**Exercise: density and mean nearest-neighbour distance for a set of crystals that contain phosphorus**

We calculated the density and mean nearest-neighbour distance for 18 crystals that contain phosphorus with SevenNet-0 in SevenNet. The results are given in the table. Only the mean atomic mass was independent of the calculations, being fixed by the formula of each crystal.

```
crystal	structure	mean atomic mass (u)	density (g/cm³)	mean nearest-neighbour distance (Å)
Na2PClO8	P3	20.0	1.4	1.62
MnPO4	Cmcm	25.0	3.7	1.61
AsPO4	Cmcm	28.3	3.7	1.64
Al4GaP5	I-4	33.3	2.6	2.38
NaMnP	P4/nmm	36.3	3.5	2.50
Ga4P3F3	Cm	42.9	4.0	2.10
TaPO4	Cmmm	46.0	7.8	1.79
InBP2	P3m1	46.9	4.4	2.12
Al3Sb2P	I-4m2	59.2	3.7	2.54
ZrP	rock salt	61.1	5.4	2.65
Ga2CuPSe2	I-4m2	65.3	4.9	2.40
Ba4Mg2P3Cl3	C2/m	66.4	3.4	2.81
SrRh2P2	I4/mmm	71.1	6.2	2.55
Nb2AsP	Cm	72.9	7.1	2.56
Rb3PBr6	Fm-3m	76.7	3.2	2.93
In4AsP3	P-43m	78.4	4.8	2.59
Zn2Sn2SbAs2P	C2	83.8	5.2	2.50
AlInBiP	R3m	95.4	5.3	2.52
```

On the whole, the mean atomic mass was higher where the mean nearest-neighbour distance was larger. For ZrP compared with Zn2Sn2SbAs2P, the tendency was reversed. The mean nearest-neighbour distance was 2.65 Å against 2.50 Å, while the mean atomic mass was 61.1 u against 83.8 u, so ZrP had the larger mean nearest-neighbour distance and still the lower mean atomic mass.